Below are maximum atomic spin moment and band gap on the k-point mesh for 9 crystals of four elements. The values come from PBE+U calculations run in VASP. Gaps under 0.1 eV are given as zero.

```
crystal     structure  max. spin moment of an atom (μB)  gap on the k-point mesh (eV)
Ca3ScMnO6        C2/c                              3.76                          1.38
NbFe3Co2O8         C2                              4.26                          1.40
Sr2YNi3O8      P4/mmm                              1.57                          0.00
NaTi2FeO6        P4mm                              4.19                          1.82
Ni2AgAuO4    P6_3/mmc                              1.57                          0.00
Lu2MnCoO6      P2_1/c                              3.23                          1.46
CaCr3CoO8        R-3m                              2.50                          0.00
Sr3V4CdO12     P4/mmm                              0.96                          0.32
Ba3Nb2MnO9      P-3m1                              4.59                          1.71
```

Crystals with a larger maximum atomic spin moment mostly have a larger band gap on the k-point mesh as well. Against the trend, CaCr3CoO8 has a larger maximum atomic spin moment than Sr3V4CdO12, 2.50 μB against 0.96 μB, and a band gap on the k-point mesh that is smaller, 0.00 eV against 0.32 eV.

4.59 μB for Ba3Nb2MnO9 is the largest maximum atomic spin moment listed. The smallest is 0.96 μB, for Sr3V4CdO12. Mean maximum atomic spin moment: 3.86 μB for the 3 crystals that contain manganese, 2.51 μB for the others.